## Worked example: electron affinity, minimum direct gap and ionisation energy of single layers

The electron affinity, minimum direct gap and ionisation energy of 12 single layers were calculated with PBE. The program was GPAW 26.7.0. The results are in the table. The crystal structures were relaxed beforehand with LDA.

```
crystal    electron affinity (eV)  minimum direct gap (eV)  ionisation energy (eV)
SnS2                          5.5                     1.23                   6.311
PbO                           2.2                     2.44                   4.567
ZnO                           3.6                     3.19                   4.580
Pb2SeS                        2.8                     1.37                   4.193
Cd2SeS                        4.6                     1.69                   5.106
TaReS4                        4.3                     1.61                   5.708
HfSeS                         5.0                     0.74                   5.686
PtSeS                         4.4                     1.74                   5.846
SnSeS                         5.1                     1.15                   6.080
MgO                           1.5                     3.81                   5.336
MoS2                          4.1                     1.84                   5.920
BiSbTeSe2                     4.6                     1.18                   5.517
```

The minimum direct gap and the electron affinity mostly move in opposite ways. A crystal with a larger minimum direct gap usually has a smaller electron affinity. PtSeS has a larger minimum direct gap than Pb2SeS (1.74 eV against 1.37 eV). Yet its electron affinity is larger: 4.4 eV against 2.8 eV. MgO has the largest minimum direct gap in the table, 3.81 eV. The smallest minimum direct gap belongs to HfSeS, with 0.74 eV.